**Outward shift of the neighbours and maximum gap near the Fermi level of germanium vacancies**

The following table covers 8 germanium vacancies and gives their outward shift of the neighbours and maximum gap near the Fermi level as calculated with r2SCAN in GPAW 26.7.0.

| crystal | crystal structure | defect | mean outward shift of neighbours (Å) | max. gap near the Fermi level (eV) |
|---|---|---|---|---|
| Ge4Te3S | Pm | Ge vacancy (site 3 of 4), cell of 31 atoms | 0.02 | 0.58 |
| Ge2SiN4 | I-42d | Ge vacancy, cell of 27 atoms | 0.05 | 1.54 |
| MgGeCS | Pmm2 | Ge vacancy, cell of 31 atoms | 0.32 | 0.29 |
| Si3Ge5 | P-43m | Ge vacancy (next to 4 Ge), cell of 31 atoms | -0.13 | 0.27 |
| GeO2 | P4_2/mnm | Ge vacancy, cell of 23 atoms | 0.07 | 1.79 |
| GeSnSeS | R3m | Ge vacancy, cell of 27 atoms | 0.11 | 0.44 |
| GeAsSe | – | Ge vacancy (site 1 of 2), sheet, cell of 23 atoms | -0.55 | 0.87 |
| Si2GeO6 | C2 | Ge vacancy, cell of 35 atoms | -0.03 | 3.26 |

The outward shift of the neighbours ranges from -0.55 Å for the Ge vacancy in GeAsSe up to 0.32 Å for the Ge vacancy in MgGeCS. The maximum gap near the Fermi level gives no useful indication of the outward shift of the neighbours here. Crystals that contain sulfur, 3 in all, average 0.15 Å in outward shift of the neighbours, against -0.12 Å for the remainder.